## Point defects in crystals that contain oxygen: maximum atomic spin moment and maximum gap near the Fermi level

Here is what I got for 10 point defects in crystals that contain oxygen. The table lists their maximum atomic spin moment and maximum gap near the Fermi level, all calculated with PBE+D3 in CP2K 2026.2. I took the crystal structures from an earlier relaxation with PBE and did not relax them again.

| crystal | crystal structure | defect | max. spin moment of an atom (μB) | max. gap near the Fermi level (eV) |
|---|---|---|---|---|
| Al3GaO6 | R3 | Ga vacancy, cell of 39 atoms | 0.56 | 4.133 |
| NaLi7O4 | P-43m | Cd-doped, cell of 48 atoms | 0.50 | 2.925 |
| MgSO4 | Cmcm | 16.7% Cu | 0.79 | 2.876 |
| Ba2I2O | Ibam | 25% Se | 0.78 | 2.685 |
| Al2P3H3O9 | P6_3/m | Cl-doped, cell of 34 atoms | 0.57 | 2.606 |
| Sr2CaO3 | P-3m1 | N-doped, −2.4% biaxial strain in the (0001) plane, cell of 24 atoms | 0.89 | 2.409 |
| AlInO3 | R3m | In vacancy, cell of 34 atoms | 0.44 | 1.796 |
| MgCdSn2O6 | R3 | Mg vacancy, cell of 39 atoms | 0.18 | 1.568 |
| SiGe2PbO8 | C2 | 12.5% N | 0.99 | 1.548 |
| Zn2GeSnO6 | R3 | Zn-on-Sn antisite, cell of 40 atoms | 0.22 | 1.178 |

As far as I can tell, the maximum atomic spin moment doesn't follow the maximum gap near the Fermi level here, in either direction. The maximum gap near the Fermi level ranges from 1.178 eV for the Zn-on-Sn antisite in Zn2GeSnO6 up to 4.133 eV for the Ga vacancy in Al3GaO6.